# Change in volume per atom, distance to the site's neighbours and density of states near the Fermi level, point defects in crystals that contain strontium

The table below holds change in volume per atom, distance to the site's neighbours and density of states near the Fermi level for 9 point defects in crystals that contain strontium. All values were calculated with PBEsol using VASP 6.6.1.

| crystal | crystal structure | defect | change in volume (%) | mean distance to neighbours (Å) | DOS within 0.4 eV of the Fermi level (states/eV per atom) |
|---|---|---|---|---|---|
| SrPd5 | P6/mmm | 25% La | −0.210 | 3.31 | 0.811 |
| SrSi2 | I4_1/amd | Ba-doped, cell of 30 atoms | 1.123 | 3.31 | 0.296 |
| SrPd2 | cubic Laves | 25% Ba | 1.313 | 3.29 | 0.441 |
| SrAg4Sb2 | R-3m | 25% Cd | 2.072 | 3.14 | 0.231 |
| SrGa2CdPd | Cmme | Mg-doped, cell of 30 atoms | 0.169 | 2.95 | 0.517 |
| SrAl4 | I4/mmm | 2.78% Ge | −0.319 | 2.63 | 0.309 |
| SrAuSi3 | I4mm | As-doped, cell of 25 atoms | 1.264 | 2.63 | 0.267 |
| SrPd2Ge2 | I4/mmm | Pt-doped, cell of 25 atoms | −0.079 | 2.50 | 0.540 |
| SrMnCoAs2 | I-4m2 | Ni-doped, cell of 25 atoms | −0.141 | 2.34 | 0.701 |

Crystals with a higher density of states near the Fermi level mostly have a smaller change in volume per atom. Pt-doped SrPd2Ge2 and SrAl4 with 2.78% Ge go against the trend. Density of states near the Fermi level: 0.540 states/eV per atom and 0.309 states/eV per atom. Change in volume per atom: −0.079 % and −0.319 %, so the change in volume per atom of Pt-doped SrPd2Ge2 is larger.

SrPd2 with 25% Ba and Ba-doped SrSi2 also go against the trend: SrPd2 with 25% Ba has the higher density of states near the Fermi level (0.441 states/eV per atom vs. 0.296 states/eV per atom), but its change in volume per atom is larger (1.313 % vs. 1.123 %). Averaged over the 4 crystals that contain palladium, the density of states near the Fermi level is 0.577 states/eV per atom. Over the rest it is 0.361 states/eV per atom.